Each of the 7 crystals that contain tin in this table comes with its density of states near the Fermi level and Fermi velocity, as calculated with PBEsol in CP2K 2026.2.

```
crystal            DOS within 0.2 eV of the Fermi level (states/eV per atom)  mean Fermi velocity (×10⁵ m/s)
GeSn (R-3m)                                                            0.203                           5.192
CuAuSn2 (P-3m1)                                                        0.319                          11.310
GaAuSn (I4mm)                                                          0.427                          10.751
AuSn (R-3m)                                                            0.434                          13.278
LuPd2Sn (Heusler)                                                      0.442                           5.742
SnSb (rock salt)                                                       0.465                          13.303
AuPd2Sn (P4/mmm)                                                       0.645                           4.338
```

Knowing the Fermi velocity of a crystal here tells you little about its density of states near the Fermi level. AuPd2Sn has the highest density of states near the Fermi level in the table, at 0.645 states/eV per atom, and GeSn the lowest, at 0.203 states/eV per atom.